The table below lists the volume per atom and density of states near the Fermi level of 12 crystals of three elements, all calculated with r2SCAN in GPAW.

| crystal | volume per atom (Å³) | DOS within 0.2 eV of the Fermi level (states/eV per atom) |
|---|---|---|
| ScAgSn (half-Heusler) | 22.679 | 0.1 |
| Cu2AgSn (Pm) | 15.829 | 0.2 |
| SrRh2Ge2 (I4/mmm) | 19.165 | 0.3 |
| ZrRu3C (Pm-3m) | 13.525 | 0.3 |
| Cu3PS4 (Pm) | 17.612 | 0.4 |
| Ti3Nb3C4 (P-3m1) | 12.808 | 0.4 |
| TiCrC2 (R-3m) | 9.158 | 0.5 |
| TiZnPt2 (Heusler) | 15.023 | 0.6 |
| CrMoN2 (P-3m1) | 9.034 | 0.6 |
| Cu2TeS (I-42d) | 20.810 | 0.7 |
| TiInNi2 (Heusler) | 13.940 | 0.8 |
| Zr6NiGe2 (P-62m) | 19.674 | 1.0 |

Within this table, knowing the density of states near the Fermi level of a crystal does not help to predict its volume per atom in any clear way.